The following table contains calculated values of the maximum gap near the Fermi level, maximum atomic spin moment and change in volume per atom for 7 point defects in crystals that contain oxygen. The calculations were performed in the unnamed code with HSE06.

| crystal | crystal structure | defect | max. gap near the Fermi level (eV) | max. spin moment of an atom (μB) | change in volume (%) |
|---|---|---|---|---|---|
| Li2O | antifluorite | Cd-doped, cell of 48 atoms | 4.012 | 0.129 | 6.0 |
| HfO2 | P2_1/c | Br-doped, cell of 24 atoms | 3.715 | 0.195 | 4.7 |
| ZrO2 | P2_1/c | 25% Lu | 3.639 | 0.751 | 4.0 |
| SiO2 | I-42d | 25% Li | 3.519 | 0.615 | 24.8 |
| GeO2 | P4_12_12 | Cu-doped, cell of 24 atoms | 2.722 | 1.130 | −0.3 |
| Y2Si2O7 | C2/m | Fe-doped, cell of 33 atoms | 2.175 | 3.213 | 1.7 |
| LaGaO3 | R-3c | 16.7% P | 1.009 | 0.503 | 27.4 |

At 27.4 %, the change in volume per atom of LaGaO3 with 16.7% P is the largest in this set. That of Cu-doped GeO2, at −0.3 %, is the smallest. As a rule, though not without exceptions, the crystals with the larger change in volume per atom are those with the smaller maximum atomic spin moment. This does not hold for SiO2 with 25% Li and Br-doped HfO2. The change in volume per atom is 24.8 % for SiO2 with 25% Li and 4.7 % for Br-doped HfO2, whereas the maximum atomic spin moment is 0.615 μB for SiO2 with 25% Li and 0.195 μB for Br-doped HfO2, so that the maximum atomic spin moment of SiO2 with 25% Li is larger.